# Computed values of maximum shift of a host atom and outward shift of the neighbours for point defects in crystals that contain tin

In the following table I have gathered the maximum shift of a host atom and outward shift of the neighbours of 10 point defects in crystals that contain tin, which were obtained from LDA calculations carried out in the unnamed code.

| crystal | crystal structure | defect | max. shift of a host atom (Å) | mean outward shift of neighbours (Å) |
|---|---|---|---|---|
| MoSn2 | P6_222 | Mo vacancy, cell of 26 atoms | 0.073 | -0.02 |
| Hf2SiSnO8 | I-4m2 | Hf vacancy (4-fold site), cell of 23 atoms | 0.263 | -0.02 |
| Si3GeSnC3 | P3m1 | Ge-on-Si antisite (site 3 of 3), cell of 32 atoms | 0.080 | 0.07 |
| Si11Sn | R3 | Sn vacancy, cell of 47 atoms | 0.476 | -0.46 |
| Ge3Sn | P3m1 | Sn-on-Ge antisite (site 5 of 6), cell of 32 atoms | 0.135 | 0.11 |
| CdSnAs2 | P-4m2 | Sn vacancy, cell of 31 atoms | 0.543 | -0.53 |
| SiSn | Cm | Sn vacancy (site 4 of 4), cell of 31 atoms | 2.227 | -0.63 |
| Ba2TiSnO6 | Fm-3m | Sn-on-Ti antisite, cell of 40 atoms | 0.057 | 0.06 |
| SiGe2SnO8 | C2/m | Sn-on-Ge antisite, cell of 36 atoms | 0.139 | 0.12 |
| TiSnS4 | I-4 | Sn vacancy, cell of 29 atoms | 1.242 | -0.89 |

The two ends of the range of maximum shift of a host atom are the Sn vacancy in SiSn, with the largest maximum shift of a host atom of 2.227 Å, and the Sn-on-Ti antisite in Ba2TiSnO6, with the smallest maximum shift of a host atom of 0.057 Å. Crystals with a larger maximum shift of a host atom tend to have a smaller outward shift of the neighbours, although this is a general tendency and not a strict rule. Not all crystals fit this pattern, as the case of the Sn-on-Ge antisite in SiGe2SnO8 and the Mo vacancy in MoSn2 shows: the maximum shift of a host atom of the Sn-on-Ge antisite in SiGe2SnO8 is larger (0.139 Å against 0.073 Å), while its outward shift of the neighbours is larger (0.12 Å against -0.02 Å). This is not the only exception, as the values for the Sn-on-Ge antisite in Ge3Sn and the Sn-on-Ti antisite in Ba2TiSnO6 show too: at 0.135 Å, the maximum shift of a host atom of the Sn-on-Ge antisite in Ge3Sn is larger than the 0.057 Å of the Sn-on-Ti antisite in Ba2TiSnO6, but the outward shift of the neighbours of the Sn-on-Ge antisite in Ge3Sn, 0.11 Å, is larger than the 0.06 Å of the Sn-on-Ti antisite in Ba2TiSnO6.